**Lattice parameter a and transverse speed of sound of crystals of the WC type**

The table lists 11 crystals of the WC type with their lattice parameter a and transverse speed of sound. All values were calculated with PET-OMAD-S in UPET.

| crystal | a (Å) | transverse speed of sound (km/s) |
|---|---|---|
| LiIr | 2.638 | 2.2 |
| IrRu | 2.704 | 3.3 |
| VN | 2.709 | 6.3 |
| CdPt | 2.932 | 1.8 |
| NbN | 2.935 | 4.7 |
| TaC | 3.023 | 3.0 |
| WP | 3.208 | 3.2 |
| NbP | 3.271 | 3.9 |
| TiSe | 3.363 | 3.7 |
| MoSb | 3.487 | 2.8 |
| ZrSe | 3.528 | 3.3 |

The lattice parameter a ranges from 2.638 Å for LiIr to 3.528 Å for ZrSe. In this table, the transverse speed of sound and the lattice parameter a show no clear relation.